**Band gap, Debye temperature, bulk modulus and Poisson's ratio of crystals that contain cerium**

Below are 7 crystals that contain cerium with their band gap, Debye temperature, bulk modulus and Poisson's ratio. The values come from PBE calculations run in VASP.

| crystal | band gap (eV) | elastic Debye temperature (K) | bulk modulus (GPa) | Poisson's ratio |
|---|---|---|---|---|
| CeCuGeH (P-3m1) | 0.171 | 381 | 89.0 | 0.2197 |
| CeS (rock salt) | 0.000 | 337 | 87.8 | 0.2515 |
| CeZr3O8 (Pm-3m) | 2.046 | 557 | 218.4 | 0.3149 |
| CeB6 (Pm-3m) | 0.000 | 754 | 171.0 | 0.2185 |
| Ce3ZrO8 (Pm-3m) | 1.839 | 472 | 187.7 | 0.3228 |
| BaCeO2F2 (R3m) | 1.868 | 291 | 89.3 | 0.3572 |
| CeNi2SiGe (I4mm) | 0.000 | 354 | 125.4 | 0.3139 |

In most pairs of crystals, the one with the larger band gap also has the higher Poisson's ratio. CeCuGeH and CeNi2SiGe go against this. Although CeCuGeH has the larger band gap of the two (0.171 eV and 0.000 eV), its Poisson's ratio of 0.2197 is lower than the 0.3139 of CeNi2SiGe. The Poisson's ratio is highest for BaCeO2F2, at 0.3572, and lowest for CeB6, at 0.2185. The mean Poisson's ratio is 0.3316 for the 3 crystals that contain oxygen and 0.2509 for all others.